Maximum atomic spin moment and mean nearest-neighbour distance of crystals that contain manganese: calculated values

The table lists the maximum atomic spin moment and mean nearest-neighbour distance of 13 crystals that contain manganese, calculated with PBE+U in VASP. No calculation is needed for the mean atomic mass, which follows from the formula.

| crystal | mean atomic mass (u) | max. spin moment of an atom (μB) | mean nearest-neighbour distance (Å) |
|---|---|---|---|
| MnF2 (rutile) | 30.98 | 4.693 | 2.1345 |
| ZrMnO3 (R3c) | 38.83 | 4.638 | 2.0737 |
| ZrMnO3 (R-3) | 38.83 | 4.634 | 2.0734 |
| MnGeO3 (R-3) | 35.11 | 4.629 | 1.9562 |
| MgMnTe2 (P-4m2) | 83.61 | 4.594 | 2.8077 |
| MgMnSe2 (P-4m2) | 59.30 | 4.586 | 2.5956 |
| MnCdSe2 (Cm) | 81.32 | 4.565 | 2.6178 |
| MnCdTe2 (Cm) | 105.64 | 4.565 | 2.8145 |
| MnCdS2 (Cm) | 57.87 | 4.550 | 2.4922 |
| NaMn2InTe4 (I-42m) | 94.76 | 4.547 | 2.8439 |
| NaMn2InSe4 (I-42m) | 70.45 | 4.541 | 2.6400 |
| NaMn2InS4 (I-42m) | 46.99 | 4.522 | 2.5128 |
| MnZn6O8 (Fm-3m) | 38.35 | 3.209 | 2.0344 |

The extremes of mean nearest-neighbour distance are 2.8439 Å for NaMn2InTe4 and 1.9562 Å for MnGeO3. Sorting by mean nearest-neighbour distance shows a tendency: a larger mean nearest-neighbour distance is usually paired with a higher mean atomic mass. Compare MnF2 and ZrMnO3 (R-3). The mean nearest-neighbour distance is 2.1345 Å for MnF2 and 2.0734 Å for ZrMnO3 (R-3), and the mean atomic mass is 30.98 u for MnF2 and 38.83 u for ZrMnO3 (R-3). The crystal with the larger mean nearest-neighbour distance thus has the lower mean atomic mass, against the tendency. The series NaMn2InS4 2.5128 Å, NaMn2InSe4 2.6400 Å, NaMn2InTe4 2.8439 Å replaces one element by the next one down its group. The mean nearest-neighbour distance increases at every step.